# Copper-doped crystals that contain cobalt: distance to the site's neighbours and maximum atomic spin moment

This record gives calculated distance to the site's neighbours and maximum atomic spin moment for 13 copper-doped crystals that contain cobalt. The calculations were run in VASP 6.6.1 with PBEsol.

| crystal | crystal structure | defect | mean distance to neighbours (Å) | max. spin moment of an atom (μB) |
|---|---|---|---|---|
| Ti2NbAlCo8 | Pmm2 | Cu-doped, cell of 24 atoms | 2.34 | 0.0 |
| CoNiO2 | R-3m | Cu-doped, cell of 28 atoms | 1.97 | 0.5 |
| Al3CoPtRu | P4mm | Cu-doped, cell of 24 atoms | 2.74 | 0.5 |
| CoSi | CsCl type | Cu-doped, cell of 32 atoms | 2.43 | 0.6 |
| CaCo2As2 | I4/mmm | Cu-doped, cell of 25 atoms | 2.37 | 0.6 |
| Al2CoPt | P4/mmm | Cu-doped, cell of 32 atoms | 2.52 | 0.8 |
| AlCo2Ni | I4/mmm | Cu-doped, cell of 32 atoms | 2.51 | 1.1 |
| CoNi2 | I4/mmm | Cu-doped, cell of 27 atoms | 2.46 | 1.7 |
| CsCoCl3 | P6_3/mmc | Cu-doped, cell of 30 atoms | 2.43 | 2.5 |
| Co5O8 | F-43m | Cu-doped, cell of 26 atoms | 1.92 | 2.5 |
| Ba2CoWO6 | Fm-3m | Cu-doped, cell of 40 atoms | 2.10 | 2.6 |
| MnCo | CsCl type | Cu-doped, cell of 32 atoms | 2.46 | 2.8 |
| InFeCo2 | Heusler | Cu-doped, cell of 32 atoms | 2.58 | 2.8 |

The data showed no consistent trend between the distance to the site's neighbours and the maximum atomic spin moment.